For each of 13 crystals of space group C222 that contain indium, we calculated the density, volume per atom and formation energy with MACE-MPA-0, using MACE.

| crystal | density (g/cm³) | volume per atom (Å³) | formation energy (eV/atom) |
|---|---|---|---|
| Mg5Ga2In | 3.6 | 21.548 | −0.07 |
| Al3In3As4P2 | 4.3 | 25.308 | −0.37 |
| In3As2P | 5.1 | 28.589 | −0.24 |
| GaIn2Sb3 | 5.4 | 33.880 | −0.13 |
| AlGaInSb2As | 6.1 | 23.911 | 0.04 |
| InAlSb2 | 6.1 | 26.061 | 0.03 |
| GaInSb2 | 6.8 | 26.089 | 0.01 |
| In8AgAu | 7.9 | 25.760 | −0.06 |
| In8CuAu | 7.9 | 24.790 | −0.05 |
| In8NiAu | 8.0 | 24.372 | −0.08 |
| In8CuAg3 | 8.0 | 22.528 | −0.02 |
| In4AuPdSb4 | 8.0 | 25.861 | −0.12 |
| In8AuPd | 8.1 | 25.066 | −0.17 |

In8AuPd has the highest density in the set, at 8.1 g/cm³, while the lowest density belongs to Mg5Ga2In, at 3.6 g/cm³. Set against the density, the volume per atom of these crystals shows no evident trend. The relation we use throughout is simple: density is the mean atomic mass divided by the volume per atom, times 1.6605 when the mass is in u, the volume in Å³ and the density in g/cm³. If we split the table into crystals that contain gold and those that do not, the 5 in the first group have a mean density of 8.0 g/cm³ and the rest a mean of 5.7 g/cm³.